## Computed distance to the site's neighbours, change in volume per atom and substitution energy, point defects in crystals that contain silicon

I ran PBE calculations in VASP for 6 point defects in crystals that contain silicon and collected their distance to the site's neighbours, change in volume per atom and substitution energy in the table below.

```
crystal      crystal structure                      defect  mean distance to neighbours (Å)  change in volume (%)  substitution energy (eV)
SiGeSn                    P3m1  As-doped, cell of 24 atoms                           2.6574                  0.71                       0.1
PdRuSi4                   R-3m  As-doped, cell of 24 atoms                           2.7431                  1.12                       0.4
Si7Ge3                      C2  Sn-doped, cell of 30 atoms                           2.5692                  1.63                       0.5
WSi2                    I4/mmm  Mn-doped, cell of 27 atoms                           2.5868                 -1.21                       0.5
Ni3Pd3Si2Ge                P-6  Zn-doped, cell of 27 atoms                           2.5561                  0.79                       1.0
CoNi2RuSi8              P4/mmm  Au-doped, cell of 24 atoms                           2.5538                  3.83                       1.7
```

Sorting by distance to the site's neighbours roughly reverses the order by substitution energy, since larger distances to the site's neighbours tend to come with lower substitution energies. One pair that does not fit is As-doped PdRuSi4 (distance to the site's neighbours 2.7431 Å, substitution energy 0.4 eV) and As-doped SiGeSn (distance to the site's neighbours 2.6574 Å, substitution energy 0.1 eV). The distance to the site's neighbours of As-doped PdRuSi4 is larger, and still its substitution energy is higher.

Neutral defects only. The pure elements are the reservoir for the atoms exchanged.